## Computed density, volume per atom and density of states near the Fermi level for crystals of space group C2/m that contain sulfur

The density, volume per atom and density of states near the Fermi level of 11 crystals of space group C2/m that contain sulfur were computed at the r2SCAN+rVV10 level with VASP 6.6.1. The table below gives the results. The mean atomic mass column followed directly from each formula and was not calculated.

```
crystal    density (g/cm³)  volume per atom (Å³)  mean atomic mass (u)  DOS within 0.2 eV of the Fermi level (states/eV per atom)
Co2NiS4                5.2                13.859                 43.54                                                        0.5
V2NiS4                 4.7                14.562                 41.26                                                        0.7
CoPS3                  3.6                17.397                 37.22                                                        0.5
CoAsS3                 4.2                18.280                 46.01                                                        0.1
PtReS4                 7.7                18.290                 84.92                                                        0.5
VPt2S6                 6.4                18.353                 70.38                                                        0.4
PtWS4                  7.3                19.131                 84.53                                                        0.4
AgAuS2                 7.6                20.098                 92.24                                                        0.1
VSnS4                  4.0                20.669                 49.65                                                        0.3
PtWSe2S2               8.0                20.694                100.16                                                        0.4
TaPtSe2S2              7.6                21.759                 99.68                                                        0.5
```

Crystals with a higher mean atomic mass mostly had a larger volume per atom as well. PtReS4 (mean atomic mass 84.92 u, volume per atom 18.290 Å³) and VSnS4 (mean atomic mass 49.65 u, volume per atom 20.669 Å³) did not fit: the crystal with the higher mean atomic mass had the smaller volume per atom. Of all entries, TaPtSe2S2 gave the largest volume per atom (21.759 Å³) and Co2NiS4 the smallest (13.859 Å³).